Calculated values of the volume per atom, elastic constant C12 and elastic constant C13 for 16 crystals of space group R3 are collected in the table. The calculations used MACE-MPA-0 in MACE.

| crystal | volume per atom (Å³) | C12 (GPa) | C13 (GPa) |
|---|---|---|---|
| Li2NbAsO6 | 10.85 | 91 | 16.2 |
| MgSeO | 15.29 | 70 | 43.9 |
| Li4TaV2BiO12 | 10.59 | 62 | 53.1 |
| NiSiBi2O6 | 11.60 | 124 | 56.1 |
| LiAgBi2O6 | 13.57 | 80 | 56.9 |
| Li4TaNbVBiO12 | 10.98 | 69 | 57.6 |
| NaLiZrMoO6 | 12.05 | 57 | 58.4 |
| SrCdSn2O6 | 14.36 | 107 | 66.0 |
| HfZn2SnO6 | 11.91 | 108 | 70.5 |
| ScGa2BiO6 | 11.84 | 128 | 72.1 |
| NaTa2AgO6 | 12.38 | 75 | 87.2 |
| HfZn2GeO6 | 10.91 | 137 | 97.9 |
| ScIn3O6 | 12.93 | 134 | 103.5 |
| HfZnCdSnO6 | 12.38 | 139 | 115.6 |
| Al4Pt3Rh | 14.49 | 128 | 132.3 |
| Ti3AlO6 | 10.16 | 185 | 162.6 |

At the top of the range of elastic constant C12 is Ti3AlO6 with 185 GPa. At the bottom is NaLiZrMoO6 with 57 GPa. A higher elastic constant C12 mostly goes with a higher elastic constant C13 in this table. Li2NbAsO6 goes against this tendency. Its elastic constant C12 is higher than that of NaLiZrMoO6 (91 GPa against 57 GPa), yet its elastic constant C13, 16.2 GPa, is lower than the 58.4 GPa of NaLiZrMoO6. A mean elastic constant C12 of 72 GPa is found for the 5 crystals that contain lithium, and one of 121 GPa for the others.

Not all of these crystals are necessarily possible to make, and some exist only on paper. Calculations like these cannot settle that question.